For 9 crystals of space group P4/nmm that contain oxygen, volume per atom and density were calculated with PBE in the unnamed code. The table sums up what came out. Mean atomic mass is listed for reference only. It comes from the formula, not from the calculations.

```
crystal  volume per atom (Å³)  mean atomic mass (u)  density (g/cm³)
InBi3O                  25.51                151.55              9.9
BiOF                    15.02                 81.33              9.0
GdRuAsO                 16.94                 87.31              8.6
La2Ta2O                 25.80                131.14              8.4
Bi2Te2O                 28.73                137.83              8.0
LaRuAsO                 18.41                 82.73              7.5
GdSeO                   19.72                 84.07              7.1
LaRuPO                  17.60                 71.74              6.8
CdO3                    14.66                 40.10              4.5
```

In most cases a higher mean atomic mass goes along with a larger volume per atom. GdRuAsO and LaRuAsO are a case where it does not hold. GdRuAsO has 87.31 u for mean atomic mass and LaRuAsO has 82.73 u, yet the volume per atom of GdRuAsO is smaller, at 16.94 Å³ against 18.41 Å³. The largest volume per atom in the table belongs to Bi2Te2O, at 28.73 Å³, and the smallest to CdO3, at 14.66 Å³. Volumes from PBE are usually slightly larger than measured ones, and densities slightly lower as a result. Whether all of these crystals can be made is not something these calculations reveal, and some of them have only been described on paper.